Each of the 7 films with (0001) faces that contain oxygen in the table was calculated with HSE06 in VASP, and the table gives the resulting minimum direct gap and electron affinity. All crystals were first relaxed with PBE, and the calculations were then performed on the relaxed structures.

| crystal | crystal structure | film | minimum direct gap (eV) | electron affinity (eV) |
|---|---|---|---|---|
| Y2O3(0001) | R-3c | 7.6 Å | 4.004 | 1.2 |
| Al2O3(0001) | R-3c | 8.7 Å | 6.287 | 1.6 |
| MgO(0001) | P6_3/mmc | 10.6 Å | 4.862 | 1.9 |
| Cu3AgO2(0001) | R-3m | 6.1 Å | 2.268 | 4.1 |
| Rh2O3(0001) | R-3c | 9.4 Å | 1.944 | 4.2 |
| SiO2(0001) | P3_221 | 9.2 Å | 5.283 | 4.4 |
| GeO2(0001) | P3_121 | 9.6 Å | 5.159 | 4.5 |

In electron affinity, the table spans from Y2O3(0001), at 1.2 eV, up to GeO2(0001), at 4.5 eV. Sorting the crystals by minimum direct gap does not bring any clear order into their electron affinities.